### Table of work function and density of states near the Fermi level for films that contain bismuth

This entry recorded the work function and density of states near the Fermi level of 10 films that contain bismuth. All values were calculated at the PBE level with GPAW. The geometries used here came from an earlier relaxation with PBEsol.

| crystal | crystal structure | film | work function (eV) | DOS within 0.2 eV of the Fermi level (states/eV per atom) |
|---|---|---|---|---|
| Au3Bi(100) | Pmmn | 9.1 Å | 4.6 | 0.4 |
| PtBi2(100) | I4/mmm | 8.5 Å | 4.3 | 0.5 |
| ScBi(001) | rock salt | 18.0 Å | 4.1 | 0.2 |
| BiSb3(11-20) | R3m | 4.4 Å | 4.1 | 0.2 |
| BiAs(100) | – | 11 Å, As at the surface | 4.0 | 0.1 |
| Co2Sn3Bi(101) | – | 8 Å, Bi at the surface | 4.0 | 0.8 |
| Mg3Zn2Bi5(11-20) | – | 9 Å, Zn at the surface | 3.9 | 0.3 |
| SnBi(001) | Cmce | 9.7 Å | 3.9 | 0.5 |
| Mg3Cd2Bi5(11-20) | – | 9 Å, Cd at the surface | 3.8 | 0.3 |
| MgBi(11-20) | – | 9 Å, Mg at the surface | 3.6 | 0.4 |

No crystal in the table exceeded Co2Sn3Bi(101) in density of states near the Fermi level, which came to 0.8 states/eV per atom, and none fell below BiAs(100), at 0.1 states/eV per atom. The density of states near the Fermi level and the work function showed no evident connection among these crystals.